Crystals of space group I4_1/a, calculated birefringence and volume per atom

VASP calculations with PBE gave the birefringence and volume per atom of the 12 crystals of space group I4_1/a set out in the table.

```
crystal	birefringence, extraordinary less ordinary index	volume per atom (Å³)
ScTaO4	-0.120	11.21
CaMoO4	0.005	13.49
RbIO4	0.024	20.58
YVO4	-0.109	12.09
CaWO4	0.017	13.56
Li4HN	-0.146	9.64
NaAlH4	0.042	11.55
ZrHfO4	-0.138	11.39
HfTiO4	-0.205	10.80
CaSeO4	-0.030	12.98
KIO4	0.035	18.59
BaMoO4	-0.011	17.46
```

On the whole, crystals with a higher birefringence also have a larger volume per atom. The tendency is not without exceptions. Compare NaAlH4 and BaMoO4. Although NaAlH4 has the higher birefringence (0.042, with -0.011 for BaMoO4), its volume per atom is smaller, at 11.55 Å³ against 17.46 Å³. Volume per atom runs from 9.64 Å³ for Li4HN up to 20.58 Å³ for RbIO4.